### Table of ionisation energy and band gap for films with (001) faces

For 6 films with (001) faces, we calculated the ionisation energy and band gap with PBEsol, using the unnamed code, and collect the results in the following table.

\begin{tabular}{lrrrr}
\hline
crystal & crystal structure & film & ionisation energy (eV) & band gap (eV) \\
\hline
Cs2O(001) & Pnnm & 6.3 Å & 1.690 & 0.2 \\
GeO2(001) & P4\_12\_12 & 18.0 Å & 8.069 & 2.1 \\
Sr2NF(001) & – & 13 Å, F at the surface & 2.555 & 1.0 \\
Si(001) & diamond & 9.5 Å, H-capped & 5.050 & 1.2 \\
MgH2(001) & rutile & 18.0 Å & 5.353 & 3.2 \\
BaTiS4(001) & C2/c & 11.1 Å & 5.207 & 1.2 \\
\hline
\end{tabular}

The largest band gap in the table belongs to MgH2(001), with 3.2 eV, and the smallest band gap to Cs2O(001), with 0.2 eV. Looking down the table, one sees that the band gap mostly follows the ionisation energy: crystals with a higher ionisation energy usually have a larger band gap. GeO2(001) is an exception to this trend: its ionisation energy is higher than that of MgH2(001) (8.069 eV against 5.353 eV), yet its band gap is smaller (2.1 eV against 3.2 eV).